# Density of states near the Fermi level and work function of films with (010) faces that contain oxygen

The table lists 7 films with (010) faces that contain oxygen with their density of states near the Fermi level and work function. We calculate all values with PBE in Quantum ESPRESSO 7.5. We take the structures as relaxed with PBEsol.

| crystal | crystal structure | film | DOS within 0.2 eV of the Fermi level (states/eV per atom) | work function (eV) |
|---|---|---|---|---|
| Li2CuO2(010) | Immm | 3.7 Å | 0.701 | 2.7 |
| Ru2W2SeO7(010) | – | 14 Å, Se at the surface | 0.444 | 4.7 |
| NbRuO4(010) | Cmmm | 9.9 Å | 0.725 | 4.9 |
| RuWO4(010) | – | 14 Å, O at the surface | 0.413 | 5.2 |
| Ag3O4(010) | P2_1/c | 9.2 Å | 0.600 | 6.1 |
| RhIrO4(010) | Cmmm | 12.7 Å | 0.637 | 6.1 |
| PtRhO4(010) | Cmmm | 12.8 Å | 0.606 | 6.5 |

RuWO4(010) shows the lowest density of states near the Fermi level, 0.413 states/eV per atom. NbRuO4(010) shows the highest, 0.725 states/eV per atom. Compare the density of states near the Fermi level with the work function. No clear trend links them in this set. The 3 crystals that contain ruthenium have a mean density of states near the Fermi level of 0.527 states/eV per atom. The others have a mean of 0.636 states/eV per atom.